### Crystals of four elements: densities of states near the Fermi level

For 13 crystals of four elements, the table gives the densities of states near the Fermi level as TPSS calculations in VASP 6.6.1 yield them. A prior relaxation with PBE+D3(BJ) supplies the crystal structures for these calculations. The mean atomic mass in the table follows from the formula and not from the calculations.

| crystal | mean atomic mass (u) | DOS within 0.2 eV of the Fermi level (states/eV per atom) |
|---|---|---|
| GaB3SbN3 (Pmm2) | 33.24 | 0.124 |
| NaGaSeS (P3m1) | 50.94 | 0.580 |
| InCuNF (R3m) | 52.84 | 0.232 |
| TiSnSe2S2 (P3m1) | 64.77 | 0.523 |
| GaAgSeS (P3m1) | 72.16 | 0.392 |
| NbWTeS3 (P3m1) | 83.42 | 0.705 |
| TaSnSe2S2 (P3m1) | 86.95 | 0.460 |
| WSnSe2S2 (P3m1) | 87.44 | 0.232 |
| TaWSeS3 (P3m1) | 89.99 | 0.423 |
| VReTe2S2 (P-6m2) | 92.75 | 0.526 |
| ReWSe2S2 (P3m1) | 98.69 | 0.485 |
| AuBiPF (P3m1) | 113.98 | 0.500 |
| HfPtTeSe3 (P3m1) | 123.01 | 0.196 |

The density of states near the Fermi level ranges from 0.124 states/eV per atom for GaB3SbN3 to 0.705 states/eV per atom for NbWTeS3. Knowing the density of states near the Fermi level of a crystal here tells little about its mean atomic mass. Of the crystals in the table, 9 contain sulfur. Their mean density of states near the Fermi level is 0.481 states/eV per atom, against 0.263 states/eV per atom for the remainder. Whether all of these crystals can be made is a question that calculations of this kind do not answer, and some of them exist only on paper.